# Calculated volume per atom and formation energy for crystals of space group Cm that contain tellurium

For 9 crystals of space group Cm that contain tellurium, volume per atom and formation energy were computed with PET-OMAD-S, using UPET, and are collected below. Unlike the other columns, the mean atomic mass was not obtained from the calculations. It follows from the formula.

| crystal | volume per atom (Å³) | formation energy (eV/atom) | mean atomic mass (u) |
|---|---|---|---|
| Bi2Sb2Te5Se | 31.7 | −0.190 | 138 |
| Mg6TeSe2S3 | 25.3 | −1.237 | 44 |
| Ge2Sb2Te5 | 29.8 | −0.069 | 114 |
| Zn4SnTe4Se | 26.1 | −0.296 | 97 |
| Ge2BiSb3Te4Se4 | 29.1 | −0.095 | 110 |
| SbAsTe2S | 27.0 | −0.079 | 97 |
| Hf2Sn2TeS7 | 23.8 | −0.889 | 79 |
| ZnBeHgTe3 | 27.7 | −0.279 | 110 |
| MgCd3Te4 | 34.0 | −0.488 | 109 |

Set side by side, mean atomic mass and volume per atom mostly move in the same direction, a higher mean atomic mass going with a larger volume per atom. Compared with MgCd3Te4, Ge2Sb2Te5 has a higher mean atomic mass, 114 u against 109 u, and nevertheless a smaller volume per atom, 29.8 Å³ against 34.0 Å³. ZnBeHgTe3 and MgCd3Te4 have nearly the same mean atomic mass (110 u and 109 u), but their volume per atom differs clearly: 27.7 Å³ against 34.0 Å³. The 3 crystals that contain sulfur have a mean volume per atom of 25.4 Å³, against 29.7 Å³ for the rest. Looking down the volume per atom column, the values run from 23.8 Å³ for Hf2Sn2TeS7 to 34.0 Å³ for MgCd3Te4.